For 18 point defects in crystals that contain magnesium, unnamed-code calculations at the r2SCAN level give the maximum gap near the Fermi level and change in volume per atom shown below.

```
crystal,crystal structure,defect,max. gap near the Fermi level (eV),change in volume (%)
Mg2SiO4,P-3m1,25% Na,5.6,4.28
La2MgGeO6,R-3,"Al-doped, cell of 40 atoms",4.8,-0.20
MgSe,wurtzite,6.25% S,3.4,-0.92
Mg2BiAsO6,Cmcm,"S-doped, cell of 40 atoms",3.3,3.44
Mg2Zn3S5,R3m,"Li-doped, cell of 40 atoms",3.0,-0.72
Mg3ZnO4,Pm-3m,8.33% Bi,2.6,7.92
Mg2Zn3O5,R-3m,"La-doped, cell of 40 atoms",2.3,6.83
MgZnCd2S4,Pm,6.25% Cl,2.1,1.78
MgZnO2,Cmmm,"In-doped, +1.6% biaxial strain in the (001) plane, cell of 32 atoms",2.1,1.65
MgO2,Pa-3,"Br-doped, cell of 48 atoms",2.0,4.40
MgZnGe2O6,R3,"N-doped, cell of 40 atoms",1.8,0.58
MgZn2Te3,Cm,25% Al,1.8,-0.44
Mg2Cd2Te3Se,C2,16.7% Sb,1.5,-0.19
Mg2InSbN4,Pmn2_1,"Ga-doped, cell of 64 atoms",1.4,0.09
MgZn5O6,P3m1,"Ag-doped, cell of 36 atoms",1.1,1.53
MgZn3Cd2O6,C2,12.5% Sb,0.9,0.76
Mg4ZnHgSe2S4,Cm,"Bi-doped, cell of 24 atoms",0.5,4.16
Mg3BN3,P4/mmm,"C-doped, cell of 56 atoms",0.2,0.80
```

Sorting by change in volume per atom leaves the maximum gap near the Fermi level without a clear pattern. Maximum gap near the Fermi level ranges from 0.2 eV for C-doped Mg3BN3 to 5.6 eV for Mg2SiO4 with 25% Na.